For 9 crystals of space group P4/mmm, the table shows mean nearest-neighbour distance, phonon-limited resistivity at 300 K and electron mean free path at 300 K. These are results of r2SCAN calculations run in the unnamed plane-wave code. The column of mean atomic mass needs no calculation, only the formula.

```
crystal	mean nearest-neighbour distance (Å)	mean atomic mass (u)	resistivity from phonons at 300 K (μΩ cm)	electron mean free path at 300 K (nm)
TiVB2	2.1929	30	7.3	12
Al4Ni5Cu	2.4592	46	6.5	18
Al4CuRh5	2.5421	69	8.3	26
Al4CuIr5	2.5551	113	6.4	41
TiAl2Pt	2.6906	74	22.0	14
Ti3Zn2W	2.7176	76	37.4	4
TaAl6Cu	2.7457	51	25.2	5
Ta5Mo3	2.7670	149	11.7	7
MgNbPt2	2.7792	127	10.0	18
```

As a rule, though with exceptions, a crystal with a higher phonon-limited resistivity at 300 K here has a shorter electron mean free path at 300 K. MgNbPt2 goes against this. Its phonon-limited resistivity at 300 K is higher than that of TiVB2 (10.0 μΩ cm against 7.3 μΩ cm), yet its electron mean free path at 300 K is longer (18 nm against 12 nm). Mean phonon-limited resistivity at 300 K: 22.2 μΩ cm for the 3 crystals that contain titanium, 11.3 μΩ cm for the rest.